We calculated band gap, in-plane Young's modulus and mean nearest-neighbour distance for 8 single layers. The runs used r2SCAN in GPAW. Results are in the table.

| crystal | band gap (eV) | in-plane Young's modulus (N/m) | mean nearest-neighbour distance (Å) |
|---|---|---|---|
| PbI2 | 2.92 | 14.63 | 3.2554 |
| InI | 2.59 | 11.86 | 3.1820 |
| PbBr2 | 3.15 | 14.89 | 3.0552 |
| PbCl2 | 3.46 | 16.41 | 2.9162 |
| CaCl2 | 6.40 | 26.15 | 2.7513 |
| AlGa2In3Se3S3 | 2.39 | 67.56 | 2.4848 |
| Re2SeS3 | 0.00 | 91.48 | 2.4012 |
| Ge | 0.00 | 57.53 | 2.3319 |

The trend is negative. Crystals whose in-plane Young's modulus is higher usually show a smaller mean nearest-neighbour distance. An exception: PbI2 has a higher in-plane Young's modulus than InI (14.63 N/m, 11.86 N/m), but a larger mean nearest-neighbour distance (3.2554 Å, 3.1820 Å). The in-plane Young's modulus of Re2SeS3 is the highest in the set (91.48 N/m). The in-plane Young's modulus of InI is the lowest (11.86 N/m).